**Results for films that contain ruthenium: surface energy and mean nearest-neighbour distance**

Using UPET at the PET-OMAD-S level, I obtained the surface energy and mean nearest-neighbour distance of 16 films that contain ruthenium, as listed below.

| crystal | crystal structure | film | surface energy (J/m²) | mean nearest-neighbour distance (Å) |
|---|---|---|---|---|
| Ta3Ru(110) | P4/mmm | 9.0 Å | 2.720 | 2.68 |
| RuPb2(100) | rutile | 6.7 Å | 0.886 | 2.67 |
| RuMo(11-20) | WC type | 8.2 Å | 2.886 | 2.58 |
| NbAlRu2(110) | P4/mmm | 8.8 Å | 2.394 | 2.58 |
| IrRu(11-20) | R-3m | 6.8 Å | 3.201 | 2.57 |
| MgZrGaRu(110) | F-43m | 4.5 Å | 1.322 | 2.55 |
| RhRu(11-20) | R-3m | 6.7 Å | 2.869 | 2.55 |
| TiAlRu2(110) | Heusler | 8.5 Å | 2.609 | 2.55 |
| IrRu3(100) | Imm2 | 5.4 Å | 3.671 | 2.53 |
| TiRu(110) | CsCl type | 4.3 Å | 2.418 | 2.51 |
| Al2CuRu(110) | Cmme | 4.3 Å | 1.768 | 2.48 |
| TiRuSi(001) | Pnma | 14.5 Å | 2.402 | 2.43 |
| RuSbS(001) | P2_1/c | 8.6 Å | 1.121 | 2.36 |
| Ba2RuO4(001) | I4/mmm | 6.7 Å | 0.445 | 2.22 |
| RuWO4(100) | Cmmm | 3.4 Å | 2.052 | 1.92 |
| RuB2(100) | Pmmn | 5.7 Å | 2.765 | 1.85 |

Sorting the crystals by surface energy does not bring their mean nearest-neighbour distance into any recognisable order. Nearly the same surface energy does not mean the same mean nearest-neighbour distance here: Ta3Ru(110) has 2.720 J/m² and 2.68 Å, RuB2(100) has 2.765 J/m² and 1.85 Å.